Below are the ionisation energy and minimum direct gap of 9 films with (11-20) faces. Each value comes from a PBE+D3(BJ) calculation carried out in VASP 6.6.1. The calculations use crystal structures that had already been relaxed with another method, PBE.

| crystal | crystal structure | film | ionisation energy (eV) | minimum direct gap (eV) |
|---|---|---|---|---|
| CaAl2SiPb(11-20) | P3m1 | 8.7 Å | 3.694 | 0.38 |
| ZnHgBiBr(11-20) | P3m1 | 9.4 Å | 4.648 | 0.49 |
| Cs2O(11-20) | R-3m | 4.3 Å | 2.102 | 0.75 |
| GaInAs2(11-20) | R3m | 8.4 Å | 4.944 | 0.92 |
| ZnHgSeS(11-20) | P3m1 | 6.2 Å | 5.896 | 1.60 |
| RbLuSO(11-20) | R3m | 5.5 Å | 4.209 | 2.00 |
| Cd2SeS(11-20) | P3m1 | 4.3 Å | 6.027 | 2.23 |
| RbKH2(11-20) | R-3m | 6.2 Å | 3.267 | 2.34 |
| CaHCl(11-20) | P6_3/mmc | 5.8 Å | 4.571 | 2.96 |

Among these crystals, Cs2O(11-20) has the lowest ionisation energy, 2.102 eV, and Cd2SeS(11-20) the highest, 6.027 eV. The minimum direct gap does not follow the ionisation energy in any clear way here. For ZnHgBiBr(11-20) and CaHCl(11-20), the ionisation energies nearly agree at 4.648 eV and 4.571 eV, while the minimum direct gaps, 0.49 eV and 2.96 eV, are clearly apart. The mean ionisation energy is 5.377 eV for the 3 crystals that contain sulfur and 3.871 eV for those that do not.